For 12 films with (11-20) faces that contain nitrogen, the surface energy and mean nearest-neighbour distance below were computed with PET-OMat-S using UPET.

```
crystal,crystal structure,film,surface energy (J/m²),mean nearest-neighbour distance (Å)
Ti2CN(11-20),R-3m,6.1 Å,3.0,1.9996
ZrNbN2(11-20),P-6m2,9.2 Å,2.1,2.1640
ScAlGaN3(11-20),P3m1,9.2 Å,2.0,1.9310
Hf4Al2CN(11-20),P-3m1,8.0 Å,2.0,2.3061
ScGaInN3(11-20),P3m1,6.3 Å,1.5,2.0373
ScGaN2(11-20),P3m1,8.4 Å,1.3,1.9604
AlGaPN(11-20),P3m1,8.7 Å,0.4,2.0461
GaBSbN(11-20),R3m,7.0 Å,0.3,1.7956
In3As2N(11-20),P3m1,8.1 Å,0.3,2.4007
GaInAsN(11-20),R3m,5.4 Å,0.2,2.1791
GaInSbN(11-20),P3m1,7.8 Å,0.1,2.1574
AlGaAsN(11-20),P3m1,8.8 Å,-0.1,2.0463
```

The mean nearest-neighbour distance does not follow the surface energy in any clear way here. The 3 crystals that contain arsenic average 0.1 J/m² in surface energy, the others 1.4 J/m².